Calculated data: mean nearest-neighbour distance and minimum direct gap of 14 crystals that contain carbon. Method: WC. Program: SIESTA.

```json
[
  {"crystal": "SiC2N4", "structure": "Pn-3m", "mean nearest-neighbour distance (Å)": 1.29, "minimum direct gap (eV)": 4.033},
  {"crystal": "CO2", "structure": "P4_12_12", "mean nearest-neighbour distance (Å)": 1.38, "minimum direct gap (eV)": 6.507},
  {"crystal": "GeC2O6", "structure": "C222", "mean nearest-neighbour distance (Å)": 1.44, "minimum direct gap (eV)": 3.890},
  {"crystal": "SnC2O6", "structure": "C2", "mean nearest-neighbour distance (Å)": 1.46, "minimum direct gap (eV)": 2.824},
  {"crystal": "MgCdC2O6", "structure": "R-3", "mean nearest-neighbour distance (Å)": 1.48, "minimum direct gap (eV)": 4.523},
  {"crystal": "CdCN2", "structure": "I-42d", "mean nearest-neighbour distance (Å)": 1.49, "minimum direct gap (eV)": 2.961},
  {"crystal": "BaC2", "structure": "R-3m", "mean nearest-neighbour distance (Å)": 1.87, "minimum direct gap (eV)": 1.863},
  {"crystal": "SiC", "structure": "wurtzite", "mean nearest-neighbour distance (Å)": 1.89, "minimum direct gap (eV)": 3.832},
  {"crystal": "SiC", "structure": "zinc blende", "mean nearest-neighbour distance (Å)": 1.90, "minimum direct gap (eV)": 4.467},
  {"crystal": "TiSiC2", "structure": "P3m1", "mean nearest-neighbour distance (Å)": 1.93, "minimum direct gap (eV)": 1.063},
  {"crystal": "NbGaC2", "structure": "P6_3mc", "mean nearest-neighbour distance (Å)": 2.03, "minimum direct gap (eV)": 0.577},
  {"crystal": "K2PtC2", "structure": "P-3m1", "mean nearest-neighbour distance (Å)": 2.11, "minimum direct gap (eV)": 0.957},
  {"crystal": "Li2As2C", "structure": "I4/mmm", "mean nearest-neighbour distance (Å)": 2.15, "minimum direct gap (eV)": 0.713},
  {"crystal": "Cs2PtC2", "structure": "P-3m1", "mean nearest-neighbour distance (Å)": 2.21, "minimum direct gap (eV)": 1.300}
]
```

For mean nearest-neighbour distance, the top value is 2.21 Å, for Cs2PtC2. The bottom value is 1.29 Å, for SiC2N4. There is a tendency here. Crystals with a larger minimum direct gap usually have a smaller mean nearest-neighbour distance.

An example that breaks the trend is SiC (zinc blende), whose minimum direct gap of 4.467 eV is larger than the 2.824 eV of SnC2O6, but whose mean nearest-neighbour distance of 1.90 Å is larger than the 1.46 Å of SnC2O6. Cs2PtC2 and NbGaC2 also break the trend. Cs2PtC2 has the larger minimum direct gap (1.300 eV against 0.577 eV), but its mean nearest-neighbour distance of 2.21 Å is larger than the 2.03 Å of NbGaC2. The minimum direct gap is almost equal for GeC2O6 (3.890 eV) and SiC (wurtzite) (3.832 eV). The mean nearest-neighbour distance is not: 1.44 Å against 1.89 Å.